### Calculated volume per atom and density of crystals of four elements

This memo covers 8 crystals of four elements. Their volume per atom and density were calculated with UPET using PET-OMAD-S, and the results are tabulated below. The mean atomic mass is derived from the formula, not from the calculations.

```
crystal	structure	mean atomic mass (u)	volume per atom (Å³)	density (g/cm³)
ScTaGa2As2	F222	86	16.598	8.591
ZrTi2VGe4	Pmmm	66	15.923	6.888
TiTa2Nb2N5	I4/mmm	67	10.271	10.761
AlGa2Sb2As	P3m1	81	26.672	5.031
LuAlCdC2	P-4m2	68	15.711	7.153
Zn3Cd3HgSe7	R3m	92	25.692	5.941
TaNbW2Si8	Cmmm	72	13.871	8.642
TaW2Mo2C5	P3m1	80	10.444	12.728
```

For volume per atom, the extremes are AlGa2Sb2As at 26.672 Å³ and TiTa2Nb2N5 at 10.271 Å³, the former being the largest and the latter the smallest in the table. There is a general tendency for the volume per atom to be smaller where the density is higher. Compare ScTaGa2As2 with ZrTi2VGe4: density 8.591 g/cm³ against 6.888 g/cm³, volume per atom 16.598 Å³ against 15.923 Å³. Here the higher density comes with a larger volume per atom, contrary to the tendency. Mean atomic mass accounts for the difference. At 86 u, the atoms of ScTaGa2As2 are heavier on average than those of ZrTi2VGe4 at 66 u, so ScTaGa2As2 is denser even with its larger volume per atom. The 4 crystals that contain tantalum have a mean volume per atom of 12.796 Å³, against 21.000 Å³ for the remainder.